Crystals that contain oxygen: calculated density, maximum zone-centre phonon frequency without LO shift and degree of spin polarisation near the Fermi level

Below are density, maximum zone-centre phonon frequency without LO shift and degree of spin polarisation near the Fermi level for 8 crystals that contain oxygen. All numbers come from PBEsol calculations run in VASP.

```
crystal,density (g/cm³),"max. phonon at Γ, no LO shift (cm⁻¹)",degree of spin polarisation (%)
MgCoO2 (R-3m),5.226,550.2,100.0
FeO (rock salt),6.222,272.8,99.8
MoO2 (rutile),6.295,618.4,28.9
NbRuO4 (Cmmm),6.473,687.0,16.3
NiO (rock salt),7.133,336.8,24.1
BaRuO3 (cubic perovskite),7.510,513.1,4.4
FePbO2 (P4/mmm),8.924,291.9,87.8
RuPbO3 (cubic perovskite),9.754,561.4,3.4
```

The degree of spin polarisation near the Fermi level ranges from 3.4 % for RuPbO3 to 100.0 % for MgCoO2. A higher density tends to come with a lower degree of spin polarisation near the Fermi level in this set. Compare FePbO2 with NbRuO4. The density of FePbO2 is 8.924 g/cm³, that of NbRuO4 6.473 g/cm³, and yet the degree of spin polarisation near the Fermi level of FePbO2 (87.8 %) is higher than that of NbRuO4 (16.3 %). Splitting the table, the 3 crystals that contain ruthenium give a mean degree of spin polarisation near the Fermi level of 8.0 %, and the remaining ones 68.1 %. The density hardly separates FeO (6.222 g/cm³) from MoO2 (6.295 g/cm³), yet the degree of spin polarisation near the Fermi level does: 99.8 % against 28.9 %.